Density, density of states near the Fermi level and volume per atom results for crystals of space group P4/mmm

The table below lists the density, density of states near the Fermi level and volume per atom of 11 crystals of space group P4/mmm, calculated with TPSS in VASP. The mean atomic mass listed was obtained from the formula of each crystal.

```
crystal    density (g/cm³)  DOS within 0.2 eV of the Fermi level (states/eV per atom)  volume per atom (Å³)  mean atomic mass (u)
TaRh2Ir              16.39                                                        0.4                  14.7                144.75
ZrTa                 11.20                                                        1.5                  20.2                136.09
HfTaC2               13.54                                                        0.3                  11.8                 95.87
BaTaAsO2              7.79                                                        0.2                  18.1                 85.04
NbRu3Si2              9.27                                                        0.5                  13.5                 75.38
ZrTaC2               10.24                                                        0.3                  12.0                 74.05
TiTaC2                9.80                                                        0.3                  10.7                 63.21
Co2Cu                 7.59                                                        1.4                  13.2                 60.47
La2TiRuO6             7.01                                                        0.3                  12.4                 52.28
Sr2TiNbO6             5.37                                                        0.2                  12.7                 41.20
Li5ZrAs2N             3.47                                                        0.1                  15.4                 32.20
```

The largest volume per atom in the table belonged to ZrTa, at 20.2 Å³, and the smallest to TiTaC2, at 10.7 Å³. The data showed no consistent trend between the volume per atom and the mean atomic mass. The mean volume per atom was 11.5 Å³ among the 3 crystals that contain carbon and 15.0 Å³ among the rest.